# Crystals of space group Pm that contain carbon compared by bulk modulus and density

PET-OMat-S calculations in UPET gave the bulk modulus and density listed here for 9 crystals of space group Pm that contain carbon. The mean atomic mass follows directly from the formula.

| crystal | mean atomic mass (u) | bulk modulus (GPa) | density (g/cm³) |
|---|---|---|---|
| Si8GeC7 | 23.8 | 177.10 | 3.44 |
| Si3GeSnC3 | 39.0 | 131.89 | 4.56 |
| ScNi6TeC2S | 52.8 | 66.24 | 6.26 |
| Ta2Nb2V2C5N | 60.3 | 250.36 | 8.84 |
| TaNbVC2N | 60.5 | 253.80 | 8.93 |
| TiNb5CrWC4 | 66.4 | 226.02 | 8.25 |
| TaNbC | 95.3 | 219.76 | 11.20 |
| HfTa2W3C6 | 97.0 | 313.10 | 14.58 |
| GePb3C2 | 119.7 | 56.64 | 8.47 |

In most pairs of crystals, the one with the higher bulk modulus also has the higher density. Si8GeC7 goes against this: its bulk modulus is higher than that of GePb3C2 (177.10 GPa against 56.64 GPa), yet its density is lower (3.44 g/cm³ against 8.47 g/cm³). At the extremes of bulk modulus stand HfTa2W3C6 with 313.10 GPa and GePb3C2 with 56.64 GPa. For the 4 crystals that contain tantalum, the bulk modulus averages 259.25 GPa. For the others it averages 131.58 GPa.